# Calculated electronic permittivity, mean nearest-neighbour distance and static permittivity of crystals of space group P3m1 that contain nitrogen

For 17 crystals of space group P3m1 that contain nitrogen, the electronic permittivity, mean nearest-neighbour distance and static permittivity were calculated with PBE using the unnamed plane-wave code, and the results are collected in the table below. The mean atomic mass in the table is not a calculated result but follows directly from the chemical formula.

<table>
<tr><th>crystal</th><th>electronic relative permittivity</th><th>mean atomic mass (u)</th><th>mean nearest-neighbour distance (Å)</th><th>static relative permittivity</th></tr>
<tr><td>ScGa5N6</td><td>6.2</td><td>39.8</td><td>1.9832</td><td>11.6</td></tr>
<tr><td>ScAl3Ga2N6</td><td>5.5</td><td>29.1</td><td>1.9338</td><td>10.4</td></tr>
<tr><td>YGa5N6</td><td>6.6</td><td>43.5</td><td>1.9917</td><td>12.4</td></tr>
<tr><td>YScAlN3</td><td>9.3</td><td>33.8</td><td>2.2294</td><td>44.7</td></tr>
<tr><td>ScAl2InN4</td><td>5.9</td><td>33.7</td><td>1.9733</td><td>11.4</td></tr>
<tr><td>YAlInN3</td><td>8.4</td><td>45.5</td><td>2.2559</td><td>48.3</td></tr>
<tr><td>YAlGaN3</td><td>8.4</td><td>37.9</td><td>2.1812</td><td>147.5</td></tr>
<tr><td>Al2BN3</td><td>4.8</td><td>17.8</td><td>1.7304</td><td>11.1</td></tr>
<tr><td>Al2GaN3</td><td>5.0</td><td>27.6</td><td>1.9129</td><td>9.3</td></tr>
<tr><td>AlGa5N6</td><td>5.7</td><td>38.3</td><td>1.9497</td><td>10.5</td></tr>
<tr><td>GaAlN2</td><td>5.2</td><td>31.2</td><td>1.9261</td><td>9.8</td></tr>
<tr><td>YAl2N3</td><td>6.1</td><td>30.8</td><td>1.9597</td><td>11.9</td></tr>
<tr><td>Sc2Al3InN6</td><td>5.9</td><td>30.8</td><td>1.9784</td><td>11.7</td></tr>
<tr><td>YScInN3</td><td>9.3</td><td>48.5</td><td>2.3302</td><td>51.9</td></tr>
<tr><td>Al3Ga5N8</td><td>5.4</td><td>33.9</td><td>1.9313</td><td>10.0</td></tr>
<tr><td>Sc2GaN3</td><td>6.7</td><td>33.6</td><td>2.0358</td><td>13.9</td></tr>
<tr><td>YGa2N3</td><td>7.2</td><td>45.1</td><td>2.0132</td><td>13.6</td></tr>
</table>

There is a broad tendency for a higher electronic permittivity to go with a higher static permittivity. For Al3Ga5N8 and Al2BN3 the pattern is reversed: Al3Ga5N8 has the higher electronic permittivity (5.4 vs 4.8) but the lower static permittivity (10.0 vs 11.1). The comparison of YScAlN3 with YAlGaN3 also runs counter to the trend. With 9.3, YScAlN3 has the higher electronic permittivity (the value for YAlGaN3 is 8.4), but its static permittivity of 44.7 is lower than the 147.5 obtained for YAlGaN3. Averaged over the 7 crystals that contain yttrium, the static permittivity is 47.2. The remaining crystals average 11.0. The static permittivity ranges from 9.3 for Al2GaN3 to 147.5 for YAlGaN3.